A table of lattice parameter c, bulk modulus and band gap for crystals of space group P4/mmm that contain fluorine

We calculated the lattice parameter c, bulk modulus and band gap of 6 crystals of space group P4/mmm that contain fluorine with r2SCAN, using the unnamed code, and collected the results in the table.

| crystal | c (Å) | bulk modulus (GPa) | band gap (eV) |
|---|---|---|---|
| TiSF2 | 4.6260 | 105 | 0.304 |
| ZnSnPF | 4.7002 | 53 | 0.000 |
| CuSnPF | 4.4840 | 77 | 0.000 |
| HfSF2 | 4.8365 | 103 | 1.923 |
| SnSF2 | 4.7494 | 69 | 0.000 |
| ZrSF2 | 4.8831 | 96 | 1.535 |

The bulk modulus ranges from 53 GPa for ZnSnPF up to 105 GPa for TiSF2. Where the band gap is larger, the bulk modulus is usually higher too. TiSF2 and HfSF2 break the rule: HfSF2 has a larger band gap (1.923 eV against 0.304 eV) and still a lower bulk modulus (103 GPa against 105 GPa). Take the 3 crystals that contain tin. Their mean bulk modulus is 66 GPa, against 101 GPa for the others.